**A look at maximum atomic spin moment, degree of spin polarisation near the Fermi level and density of states near the Fermi level across crystals of space group I4mm**

We calculated maximum atomic spin moment, degree of spin polarisation near the Fermi level and density of states near the Fermi level for 10 crystals of space group I4mm with PBE, using SIESTA 5.4.2, and put the results in the table below. The geometries come from an earlier relaxation with PBEsol. The mean atomic mass follows directly from the chemical formula, so no calculation was needed for it.

```
crystal	mean atomic mass (u)	max. spin moment of an atom (μB)	degree of spin polarisation (%)	DOS within 0.2 eV of the Fermi level (states/eV per atom)
CsFe2SiAs	69.52	1.43	67.7	0.79
Co3IrRu	94.02	1.70	25.5	1.24
CoNi2Pd2	77.83	1.86	74.3	1.34
CoIrRu	117.41	0.97	2.4	1.23
BaCaVO4	41.76	0.78	85.1	0.36
TaVSe5	89.54	0.79	26.2	0.57
SrCdRuO4	52.16	0.14	10.5	0.46
CoNiRu	72.90	0.97	4.1	1.41
CoNiCu	60.39	1.66	63.4	0.84
CoNiPd	74.68	1.82	69.2	1.04
```

In most cases, a crystal with a larger maximum atomic spin moment also has a higher density of states near the Fermi level. CoNiPd and CoNiRu don't follow the trend. The maximum atomic spin moment of CoNiPd is 1.82 μB, that of CoNiRu 0.97 μB, yet CoNiPd has the lower density of states near the Fermi level: 1.04 states/eV per atom against 1.41 states/eV per atom. Of the crystals listed, 6 contain cobalt. Their maximum atomic spin moment averages 1.50 μB, against 0.79 μB for the remaining ones. CoNi2Pd2 has the largest maximum atomic spin moment here, 1.86 μB. At the other end is SrCdRuO4, with 0.14 μB.

These calculations don't show which of the crystals can be made. A few of them are known only on paper.